For 13 crystals with the wurtzite structure we have calculated the band gap, lattice parameter c and density with AM05, and the runs were done in SIESTA 5.4.2. The results are tabulated below.

| crystal | band gap (eV) | c (Å) | density (g/cm³) |
|---|---|---|---|
| InSb | 0.0 | 7.62 | 5.5 |
| CdSe | 0.7 | 7.09 | 5.5 |
| CuI | 1.7 | 6.99 | 5.8 |
| HgS | 0.0 | 6.79 | 7.4 |
| BiSb | 0.0 | 6.74 | 6.6 |
| AlAs | 1.8 | 6.62 | 3.6 |
| CuBr | 1.0 | 6.57 | 5.3 |
| SiGe | 0.4 | 6.48 | 3.9 |
| CuCl | 1.1 | 6.25 | 4.3 |
| NbN | 0.0 | 5.99 | 6.9 |
| InN | 0.0 | 5.76 | 6.8 |
| CdO | 0.0 | 5.66 | 6.5 |
| BN | 5.1 | 4.21 | 3.5 |

There is a general tendency in the table for a larger band gap to go with a lower density, although it does not hold for every pair. Compare CuI and SiGe. Although CuI has the larger band gap (1.7 eV, with 0.4 eV for SiGe), its density is higher, at 5.8 g/cm³ against 3.9 g/cm³. The band gap shows no steady trend down the group in CuCl 1.1 eV, CuBr 1.0 eV, CuI 1.7 eV, although the rest of the formula stays the same.